For 14 crystals of space group P3m1 that contain selenium, the lattice parameter a, elastic constant C12, Debye temperature and elastic constant C44 were computed with SevenNet 0.13.0 using SevenNet-l3i5. The values are collected in the table below.

```
crystal,a (Å),C12 (GPa),elastic Debye temperature (K),C44 (GPa)
InAuTeSe,4.5053,39.2,105,2.92
Hg4SeS3,4.2928,41.1,147,11.25
MgCd2Hg3Se6,4.3960,35.0,160,11.64
Cd5HgSe3S3,4.3026,41.9,180,12.51
Cd4SeS3,4.2477,43.5,199,13.24
Mg2Hg2SeS3,4.1894,41.3,201,13.82
ZnHgSe2,4.2377,38.2,174,14.05
MgZnSe2,4.1531,38.3,234,14.62
Zn2Cd2SeS3,4.0524,44.8,225,14.76
Zn2Hg2SeS3,4.0759,41.9,192,15.09
Zn3CdSe2S2,4.0167,45.2,241,16.97
Zn2TeSe,4.2239,41.2,218,17.71
BaTiSe3,4.6930,48.4,154,22.61
Zn4SeS3,3.9020,51.2,302,22.96
```

The largest lattice parameter a in the table, 4.6930 Å, belongs to BaTiSe3, whereas Zn4SeS3 has the smallest, 3.9020 Å. A larger lattice parameter a generally goes along with a lower Debye temperature in this table.

The tendency is not without exceptions. Thus Zn2TeSe has a larger lattice parameter a than Zn2Hg2SeS3 (4.2239 Å against 4.0759 Å), yet its Debye temperature is higher: 218 K compared with 192 K. A mean lattice parameter a of 4.0945 Å holds for the 7 crystals that contain zinc, and one of 4.3753 Å for all other entries. Along Zn4SeS3 3.9020 Å, Cd4SeS3 4.2477 Å, Hg4SeS3 4.2928 Å, where only one element changes as one goes down its group, the lattice parameter a grows from each member to the next.